Density and band gap of crystals of space group P2_1/c

The table lists the density and band gap of 18 crystals of space group P2_1/c, calculated with PBE+D3(BJ) in VASP 6.6.1.

| crystal | density (g/cm³) | band gap (eV) |
|---|---|---|
| AlH3O3 | 2.6 | 5.608 |
| NaBH4O4 | 2.0 | 5.135 |
| ScH3O3 | 2.5 | 4.906 |
| GaH3O3 | 3.6 | 4.056 |
| VOF3 | 3.0 | 3.284 |
| SbAsO3 | 5.2 | 3.222 |
| S3Cl2 | 2.4 | 1.739 |
| MnC2O6 | 2.3 | 1.678 |
| Se3Cl2 | 4.0 | 1.559 |
| BiTeI | 6.7 | 1.085 |
| K2GeBr6 | 3.8 | 0.912 |
| AuTeI | 7.9 | 0.806 |
| CuTe2Br | 6.0 | 0.622 |
| ZrSe2 | 6.1 | 0.297 |
| Au3F8 | 7.3 | 0.000 |
| CuCl2 | 3.9 | 0.000 |
| P2Te3 | 5.2 | 0.000 |
| AgF2 | 5.3 | 0.000 |

Averaged over the 4 crystals that contain hydrogen, the band gap is 4.926 eV, against 1.086 eV for the others. The density mostly falls as the band gap rises: a larger band gap tends to mean a lower density. Compare BiTeI with CuCl2: band gap 1.085 eV against 0.000 eV, density 6.7 g/cm³ against 3.9 g/cm³. The band gap of BiTeI is larger, and still its density is higher. One more counterexample is given by AuTeI and P2Te3. The band gap of AuTeI, 0.806 eV, is larger than the 0.000 eV of P2Te3, yet the density of AuTeI, 7.9 g/cm³, is higher than the 5.2 g/cm³ of P2Te3.